Crystals of two elements: density and volume per atom

With r2SCAN+SOC in the unnamed code, the density and volume per atom were calculated for 6 crystals of two elements. The table collects the results. Unlike the other columns, the mean atomic mass was not calculated but taken from the formula.

```
crystal,structure,density (g/cm³),mean atomic mass (u),volume per atom (Å³)
ZnO,P6_3/mmc,5.97,40.69,11.3
HfSn2,P6_222,10.35,138.64,22.3
NbC,WC type,7.51,52.46,11.6
PbTe,rock salt,8.00,167.40,34.7
TaBe2,cubic Laves,9.61,66.32,11.5
CaIn2,P6_3/mmc,5.53,89.91,27.0
```

A higher mean atomic mass usually goes with a larger volume per atom in this table, with some exceptions. For HfSn2 and CaIn2 the tendency is reversed: mean atomic mass 138.64 u against 89.91 u, volume per atom 22.3 Å³ against 27.0 Å³, so HfSn2 has the higher mean atomic mass but the smaller volume per atom. At the top end of the volume per atom range stands PbTe with 34.7 Å³. The bottom end is ZnO with 11.3 Å³.